In what follows, 21 crystals that contain silicon are compared by their band gap, mean nearest-neighbour distance and formation energy, all calculated with HSE06 in VASP.

| crystal | structure | band gap (eV) | mean nearest-neighbour distance (Å) | formation energy (eV/atom) |
|---|---|---|---|---|
| RuSi | CsCl type | 0.00 | 2.511 | -0.842 |
| Ag2HgSiTeSe3 | Cm | 0.80 | 2.462 | -0.319 |
| Pt2Si | antifluorite | 0.00 | 2.461 | -0.849 |
| Ag2HgSiTe3S | Cm | 1.12 | 2.458 | -0.252 |
| Nb4Co4SiGe3 | P-43m | 1.67 | 2.424 | -0.481 |
| Ga4Si2SeS | I-4 | 1.92 | 2.413 | -0.310 |
| CuAgHgSiSe4 | I-4 | 0.94 | 2.406 | -0.392 |
| CoSiGe | P4/nmm | 0.00 | 2.333 | -0.124 |
| Zn4Si3SnP8 | C2 | 2.02 | 2.294 | -0.334 |
| CuSiSbS | R3m | 1.07 | 2.291 | -0.247 |
| ZnSiP2 | I-42d | 2.03 | 2.283 | -0.380 |
| Ag2HgSiTe2SeO | Cm | 1.17 | 2.245 | -0.483 |
| Cu2SiSeS2 | Imm2 | 1.37 | 2.205 | -0.529 |
| Ag2HgSiSe3O | Cm | 1.14 | 2.172 | -0.571 |
| AlSiCN | P3m1 | 4.44 | 1.842 | -0.902 |
| ZnSiO3 | R3c | 5.84 | 1.817 | -2.175 |
| Hf2SiGeO8 | P2/c | 6.93 | 1.747 | -3.066 |
| SiN | Pnnm | 2.66 | 1.736 | -0.957 |
| SnSiO4 | P321 | 4.10 | 1.725 | -2.143 |
| SnSiO4 | F-43m | 5.00 | 1.656 | -2.120 |
| Si3CN4 | Pm | 1.94 | 1.629 | -0.450 |

At the top of the range in mean nearest-neighbour distance stands RuSi with 2.511 Å, while Si3CN4, with 1.629 Å, sits at the bottom. In general, a larger mean nearest-neighbour distance goes with a smaller band gap, though not in every case. An exception appears with Nb4Co4SiGe3 and CuSiSbS. Although Nb4Co4SiGe3 has the larger mean nearest-neighbour distance (2.424 Å against 2.291 Å), its band gap of 1.67 eV is larger than the 1.07 eV of CuSiSbS. In the comparison of Zn4Si3SnP8 with Ag2HgSiSe3O, the tendency is also broken. Here Zn4Si3SnP8 shows the larger mean nearest-neighbour distance, 2.294 Å as opposed to 2.172 Å, but a band gap of 2.02 eV that is larger than the 1.14 eV of Ag2HgSiSe3O. Despite almost equal mean nearest-neighbour distances, 1.747 Å for Hf2SiGeO8 and 1.725 Å for SnSiO4 (P321), the two differ clearly in band gap: 6.93 eV against 4.10 eV.